The table below lists the Poisson's ratio, Debye temperature, mean nearest-neighbour distance and longitudinal speed of sound of 10 crystals of three elements, calculated with SevenNet-l3i5 in SevenNet 0.13.0.

```
crystal   structure  Poisson's ratio  elastic Debye temperature (K)  mean nearest-neighbour distance (Å)  longitudinal speed of sound (km/s)
CoNiO3          R3c            0.398                            405                                 1.92                                6.13
CrMoC2         Pmm2            0.315                            747                                 2.09                                9.13
Ca2Ti2O5     P4/mmm            0.293                            578                                 2.11                                7.44
Ti3C2N       I4/mmm            0.227                            882                                 2.15                                9.71
Ca4ZrO6        R-3c            0.303                            445                                 2.20                                6.09
Na4LiF5        R-3m            0.268                            449                                 2.28                                5.52
Al3GaS6         R-3            0.291                            418                                 2.39                                6.13
Fe9CoPt2       C2/m            0.402                            271                                 2.47                                4.63
LaFe3Si2     P6/mmm            0.351                            351                                 2.48                                5.36
TiTaFe2     Heusler            0.396                            296                                 2.61                                5.06
```

Of all crystals in the table, TiTaFe2 has the largest mean nearest-neighbour distance (2.61 Å), and CoNiO3 has the smallest mean nearest-neighbour distance (1.92 Å). In most cases, the crystals whose mean nearest-neighbour distance is larger are those whose longitudinal speed of sound is lower. Not every pair fits. Take Ti3C2N (mean nearest-neighbour distance 2.15 Å, longitudinal speed of sound 9.71 km/s) and CoNiO3 (mean nearest-neighbour distance 1.92 Å, longitudinal speed of sound 6.13 km/s): Ti3C2N has the larger mean nearest-neighbour distance, yet its longitudinal speed of sound is higher.